Below are the net spin moment per atom and band gap on the k-point mesh of 7 crystals that contain chromium. The values come from r2SCAN calculations done in VASP, not from measurement. All structures were first relaxed with PBE+U and then used as they were. Gaps under 0.1 eV are given as zero. The mean atomic mass is not a result of the calculations. It follows directly from the formula.

| crystal | structure | net moment per atom (μB) | mean atomic mass (u) | gap on the k-point mesh (eV) |
|---|---|---|---|---|
| Cr2Co3O8 | Cmce | 0.846 | 31.4 | 0.0 |
| Na2HfCr3O8 | R-3m | 0.571 | 36.3 | 0.0 |
| LiCr4TlO9 | C2/m | 0.533 | 37.6 | 0.0 |
| K2Ta4Cr2O13 | C2/m | 0.381 | 53.0 | 0.5 |
| CrNiCu2F7 | Imma | 0.098 | 33.7 | 0.0 |
| KCrNiF6 | Imma | 0.000 | 29.3 | 2.4 |
| SrCrFeO4 | Cmc2_1 | 0.000 | 37.1 | 0.8 |

As a rule, the net spin moment per atom tends to be smaller where the band gap on the k-point mesh is larger. An example that does not fit is K2Ta4Cr2O13, whose band gap on the k-point mesh (0.5 eV) is larger than that of CrNiCu2F7 (0.0 eV), although its net spin moment per atom (0.381 μB) is larger than that of CrNiCu2F7 (0.098 μB).